Minimum direct gap and effective hole mass of crystals of space group Cm that contain sulfur

For 7 crystals of space group Cm that contain sulfur I calculated the minimum direct gap and effective hole mass with vdW-DF2, using SIESTA, and collected the results below. All structures come from an earlier relaxation with PBE+D3(BJ).

```json
[
  {"crystal": "In3Se2S", "minimum direct gap (eV)": 0.37, "hole mass (mₑ)": 0.12},
  {"crystal": "GaInSeS", "minimum direct gap (eV)": 0.69, "hole mass (mₑ)": 0.21},
  {"crystal": "W4MoS10", "minimum direct gap (eV)": 1.45, "hole mass (mₑ)": 0.63},
  {"crystal": "Sn4Se5S3", "minimum direct gap (eV)": 0.87, "hole mass (mₑ)": 0.72},
  {"crystal": "W4TeS7", "minimum direct gap (eV)": 1.57, "hole mass (mₑ)": 0.75},
  {"crystal": "WMo2S6", "minimum direct gap (eV)": 0.91, "hole mass (mₑ)": 0.75},
  {"crystal": "MoSeS", "minimum direct gap (eV)": 1.26, "hole mass (mₑ)": 0.87}
]
```

Of all the crystals here, In3Se2S has the smallest effective hole mass, 0.12 mₑ, and MoSeS the largest, 0.87 mₑ. There is a rough trend. A larger effective hole mass usually comes with a larger minimum direct gap. WMo2S6 and W4MoS10 go against this. WMo2S6 has the larger effective hole mass of the two (0.75 mₑ against 0.63 mₑ), yet its minimum direct gap is smaller: 0.91 eV against 1.45 eV. Splitting the table: 3 crystals contain molybdenum, and their mean effective hole mass is 0.75 mₑ, against 0.45 mₑ for the remaining ones.